On the net spin moment per atom and work function of films that contain iron

Calculations with PBEsol in SIESTA yield the net spin moment per atom and work function of 9 films that contain iron, which the table collects. The crystal structures had been relaxed beforehand with PBE.

| crystal | crystal structure | film | net moment per atom (μB) | work function (eV) |
|---|---|---|---|---|
| MnFe6(100) | C2/m | 13.3 Å | 2.2 | 3.9 |
| MnFeNi2(110) | P4/mmm | 7.4 Å | 2.0 | 4.1 |
| Fe2CoNi(110) | Pmmm | 8.2 Å | 1.9 | 4.8 |
| Fe2Ru(100) | Fmmm | 4.3 Å | 1.9 | 3.7 |
| Fe2NiRu(110) | P4/mmm | 8.4 Å | 1.7 | 4.6 |
| FeNi(110) | P4/mmm | 8.9 Å | 1.7 | 4.4 |
| FeNi3Pt2(110) | – | 12 Å, Fe at the surface | 1.0 | 4.3 |
| FeGe(001) | P2_13 | 9.3 Å | 0.8 | 4.4 |
| KFe2As2(101) | I4/mmm | 7.2 Å | 0.7 | 3.7 |

Between net spin moment per atom and work function, the values in the table reveal no clear connection.